All values in the table below are results of calculations with PBEsol in the unnamed code. They give the volume per atom and band gap of 11 crystals that contain fluorine.

| crystal | volume per atom (Å³) | band gap (eV) |
|---|---|---|
| SmCoSbF (P4/nmm) | 17.86 | 0.00 |
| Sr2Ti2Bi2OF2 (I4/mmm) | 19.82 | 0.00 |
| CdMoF6 (R-3) | 15.40 | 0.00 |
| HgPbF3 (R3c) | 17.16 | 0.00 |
| KFeF3 (I4/mcm) | 13.62 | 0.00 |
| TiF2 (fluorite) | 11.03 | 0.21 |
| Mo2F5 (C2/c) | 15.57 | 0.44 |
| LiCrF4 (P2/m) | 10.73 | 1.46 |
| Cs2InTlF6 (Fm-3m) | 20.92 | 3.86 |
| PbF2 (fluorite) | 17.10 | 4.31 |
| Na3ClF2 (Immm) | 15.78 | 4.67 |

Within this table, the band gap and the volume per atom show no clear relation. Calculations with PBEsol tend to yield band gaps below the measured ones.